**The lattice parameter c and volume per atom of crystals of space group R3c**

For 10 crystals of space group R3c, we collect here the lattice parameter c and volume per atom as calculated with LDA using CP2K 2026.2. The volumes calculated with LDA tend to be slightly smaller than measured values, so the densities are slightly overestimated.

| crystal | c (Å) | volume per atom (Å³) |
|---|---|---|
| ZnGeO3 | 12.9279 | 9.3 |
| ScGaO3 | 13.6114 | 10.4 |
| TiFeO3 | 13.6426 | 9.8 |
| ZrZnO3 | 14.1990 | 11.3 |
| ScInO3 | 14.2827 | 11.9 |
| TiCrO3 | 13.6980 | 9.4 |
| ScAlO3 | 12.9671 | 9.4 |
| Zr3CN | 15.6757 | 14.3 |
| CoBiO3 | 12.8142 | 10.7 |
| AlInS3 | 16.6682 | 18.9 |

Of all entries, AlInS3 shows the largest volume per atom, 18.9 Å³, and ZnGeO3 the smallest, 9.3 Å³. Looking down the table, the crystals with a larger volume per atom mostly show a larger lattice parameter c as well. CoBiO3 does not fit this tendency: its volume per atom is larger than that of TiCrO3 (10.7 Å³ against 9.4 Å³), yet its lattice parameter c is smaller (12.8142 Å against 13.6980 Å). The series ScAlO3 9.4 Å³, ScGaO3 10.4 Å³, ScInO3 11.9 Å³ shows the volume per atom growing steadily as one element moves down its group.